# Films that contain arsenic: mean nearest-neighbour distance and band gap

Using VASP with PBE, we computed the mean nearest-neighbour distance and band gap of 16 films that contain arsenic. The results are listed in the table.

| crystal | crystal structure | film | mean nearest-neighbour distance (Å) | band gap (eV) |
|---|---|---|---|---|
| Ca4AsPI2(010) | C2/m | 10.9 Å | 2.93 | 1.17 |
| In3AsP2(10-10) | – | 10 Å, As at the surface | 2.78 | 0.00 |
| LiCdAs(110) | half-Heusler | 8.9 Å | 2.69 | 0.53 |
| TiAlAs(010) | Fdd2 | 8.9 Å | 2.61 | 0.00 |
| Ga4InSb2As3(010) | Imm2 | 6.4 Å | 2.57 | 0.00 |
| LaIr2As2(100) | P4/nmm | 4.3 Å | 2.55 | 0.00 |
| LaNiIrAs2(100) | P4/nmm | 6.5 Å | 2.54 | 0.00 |
| AlIn4As4P(11-20) | R3m | 4.3 Å | 2.54 | 1.70 |
| AlIn2As2P(010) | Cm | 6.3 Å | 2.48 | 0.61 |
| BaCo2As2(101) | I4/mmm | 7.6 Å | 2.48 | 0.00 |
| GaAs(110) | zinc blende | 8.2 Å | 2.47 | 1.08 |
| Ga5As4P(11-20) | R3m | 6.0 Å | 2.44 | 0.37 |
| Ga3AsP2(010) | Imm2 | 5.9 Å | 2.39 | 0.29 |
| Ni4As2IBr(11-20) | – | 8 Å, Br at the surface | 2.37 | 0.00 |
| AlInBAs3(11-20) | P3m1 | 5.9 Å | 2.28 | 0.25 |
| Al5As2N3(100) | I-4m2 | 7.1 Å | 2.03 | 0.00 |

Ca4AsPI2(010) had the largest mean nearest-neighbour distance of all the crystals, 2.93 Å, whereas the mean nearest-neighbour distance of Al5As2N3(100) was the smallest, 2.03 Å. No clear relation between mean nearest-neighbour distance and band gap could be seen in this table. LaIr2As2(100) (2.55 Å) and AlIn4As4P(11-20) (2.54 Å) were nearly matched in mean nearest-neighbour distance, but not in band gap, where LaIr2As2(100) had 0.00 eV and AlIn4As4P(11-20) had 1.70 eV.